**Summary of volume per atom, density and density of states near the Fermi level for crystals of space group I4mm**

The following table contains calculated values of the volume per atom, density and density of states near the Fermi level for 14 crystals of space group I4mm. The calculations were performed in VASP with r2SCAN.

<table>
<tr><th>crystal</th><th>volume per atom (Å³)</th><th>density (g/cm³)</th><th>DOS within 0.2 eV of the Fermi level (states/eV per atom)</th></tr>
<tr><td>Zn4PbSe2S3</td><td>20.7</td><td>5.80</td><td>0.08</td></tr>
<tr><td>SrVInO4</td><td>13.1</td><td>5.73</td><td>0.23</td></tr>
<tr><td>AlGaInP3</td><td>19.3</td><td>4.37</td><td>0.26</td></tr>
<tr><td>In4BiSb3</td><td>30.5</td><td>7.04</td><td>0.31</td></tr>
<tr><td>CoNiRuSi6</td><td>13.4</td><td>5.35</td><td>0.33</td></tr>
<tr><td>IrWO5</td><td>17.1</td><td>6.35</td><td>0.33</td></tr>
<tr><td>LaRhSn3</td><td>25.1</td><td>7.91</td><td>0.34</td></tr>
<tr><td>ZrTiNbN3</td><td>10.9</td><td>6.96</td><td>0.40</td></tr>
<tr><td>AlGaInSb3</td><td>27.2</td><td>5.87</td><td>0.45</td></tr>
<tr><td>LaFeGe3</td><td>18.7</td><td>7.32</td><td>0.48</td></tr>
<tr><td>BaSrIrO4</td><td>14.7</td><td>7.78</td><td>0.53</td></tr>
<tr><td>CuSnO2</td><td>15.4</td><td>5.78</td><td>0.54</td></tr>
<tr><td>Ni6SbSe2</td><td>13.9</td><td>8.38</td><td>0.74</td></tr>
<tr><td>Ti3W2MoSi3</td><td>15.0</td><td>8.53</td><td>0.77</td></tr>
</table>

The data indicate that density and density of states near the Fermi level tend to increase together. A higher density is mostly accompanied by a higher density of states near the Fermi level. This does not hold for In4BiSb3 and CuSnO2. The density is 7.04 g/cm³ for In4BiSb3 and 5.78 g/cm³ for CuSnO2, whereas the density of states near the Fermi level is 0.31 states/eV per atom for In4BiSb3 and 0.54 states/eV per atom for CuSnO2, so that the density of states near the Fermi level of In4BiSb3 is lower. For SrVInO4 and CuSnO2, the density differs only slightly (5.73 g/cm³ against 5.78 g/cm³), whereas the density of states near the Fermi level differs markedly (0.23 states/eV per atom against 0.54 states/eV per atom).